## Computed surface energy, ionisation energy and band gap of films that contain caesium

All values in the table come from PBEsol calculations in VASP, and they cover the surface energy, ionisation energy and band gap of 13 films that contain caesium.

```
crystal,crystal structure,film,surface energy (J/m²),ionisation energy (eV),band gap (eV)
CsHClF(010),Ima2,6.9 Å,0.12,6.78,5.14
Cs2SeBr6(111),Fm-3m,12.3 Å,0.07,6.16,1.94
CsTlP2S6(100),Imm2,14.2 Å,0.09,5.69,1.69
Cs2SnI6(111),Fm-3m,13.3 Å,0.06,5.62,0.25
CsCl(110),rock salt,14.6 Å,0.20,5.52,4.33
CsF(110),rock salt,17.1 Å,0.26,5.19,4.46
Cs3I2Br(110),P4/mmm,6.3 Å,0.13,5.13,3.69
CsI(110),CsCl type,12.7 Å,0.13,4.97,3.47
CsGaSe3(010),P2_1/c,19.2 Å,0.11,4.31,1.76
CsAg3S2(100),C2/m,7.3 Å,0.49,4.10,0.94
CsInO2(11-20),P6_3/mmc,8.5 Å,0.47,3.46,1.61
CsKSe(110),half-Heusler,8.5 Å,0.20,3.40,1.61
Cs2HF(11-20),R-3m,8.6 Å,0.21,3.07,2.40
```

In terms of ionisation energy, the range runs from 3.07 eV for Cs2HF(11-20) up to 6.78 eV for CsHClF(010). On the whole, the ionisation energy falls as the surface energy rises in this table.

Against this, CsCl(110) has a higher surface energy than CsGaSe3(010) (0.20 J/m² against 0.11 J/m²), while its ionisation energy is higher: 5.52 eV against 4.31 eV. Likewise, CsHClF(010) has a higher surface energy than Cs2SnI6(111), 0.12 J/m² against 0.06 J/m², but a higher ionisation energy, 6.78 eV against 5.62 eV.